Consider the 17 films with (110) faces that contain germanium in the table below, whose surface energy and density of states near the Fermi level have been obtained from PBE calculations run in VASP 6.6.1.

```
crystal          crystal structure    film  surface energy (J/m²)  DOS within 0.2 eV of the Fermi level (states/eV per atom)
AlGeAsSe(110)               P4/mmm  10.9 Å                   0.20                                                       0.22
LiGe(110)                   I4_1/a  10.5 Å                   0.53                                                       0.28
LiAg2Ge(110)               Heusler   4.5 Å                   0.61                                                       0.35
NiPtSiGe(110)                 P4mm   7.1 Å                   0.71                                                       0.36
Ni2SiGe(110)                  Pmm2   9.1 Å                   0.74                                                       0.29
NiRuGe2(110)                P4/mmm   4.3 Å                   0.80                                                       0.65
NiSiGe(110)           half-Heusler   7.9 Å                   0.86                                                       0.30
TiVGe4(110)                   F222   4.3 Å                   0.93                                                       0.52
LaPtGe(110)                 I4_1md   4.6 Å                   0.94                                                       0.57
ScTaGe4(110)                  F222   4.5 Å                   0.99                                                       0.49
TiNbGe4(110)                  F222   4.4 Å                   1.04                                                       0.43
ZnRhIrGe(110)                F-43m   8.6 Å                   1.11                                                       0.52
ZrTiSi2Ge2(110)               F222   4.4 Å                   1.15                                                       0.53
HfTiSi2Ge2(110)               F222   6.6 Å                   1.49                                                       0.48
WMoSi2Ge2(110)                P4mm   7.0 Å                   1.90                                                       0.73
WSiGe(110)                    I4mm  13.9 Å                   1.95                                                       0.57
WMoSi3Ge(110)                 P4mm   6.9 Å                   2.02                                                       0.67
```

Broadly speaking, the crystals with a higher density of states near the Fermi level are also those with a higher surface energy, though the link is a tendency rather than a rule. NiRuGe2(110) and HfTiSi2Ge2(110) go against this tendency. NiRuGe2(110) has the higher density of states near the Fermi level (0.65 states/eV per atom against 0.48 states/eV per atom), yet its surface energy is lower: 0.80 J/m² against 1.49 J/m². The density of states near the Fermi level is highest for WMoSi2Ge2(110), at 0.73 states/eV per atom, and lowest for AlGeAsSe(110), at 0.22 states/eV per atom.